Crystals of three elements, with elastic constant C13, elastic constant C44, shear modulus and elastic constant C33

Below are 10 crystals of three elements, each with its elastic constant C13, elastic constant C44, shear modulus and elastic constant C33 as calculated with PET-OMAD-S in UPET.

```
crystal,structure,C13 (GPa),C44 (GPa),shear modulus (GPa),C33 (GPa)
LiSbTe2,R-3m,16,26.1,22.03,51
LaMg3Si2,P6/mmm,36,34.9,24.99,119
Mg5Se4S,I-4m2,42,19.2,13.28,57
CdPb3S4,R-3m,48,34.6,23.52,85
Zn3TeS2,I-4m2,52,36.6,28.47,84
Ga4In3N7,R3m,86,57.5,69.87,316
ScIn2N3,P3m1,88,37.6,46.82,223
Y4HfN5,I4/m,99,133.4,139.99,404
TiWSi2,P-6m2,160,169.5,72.58,314
TaNbC2,P-4m2,188,77.8,63.81,280
```

The shear modulus ranges from 13.28 GPa for Mg5Se4S up to 139.99 GPa for Y4HfN5. Crystals with a higher shear modulus mostly have a higher elastic constant C44 too.

Compare Ga4In3N7 and TaNbC2. The shear modulus of Ga4In3N7 is higher, 69.87 GPa against 63.81 GPa, but its elastic constant C44 is lower: 57.5 GPa against 77.8 GPa. The 3 crystals that contain nitrogen have a mean shear modulus of 85.56 GPa. The others average 35.53 GPa.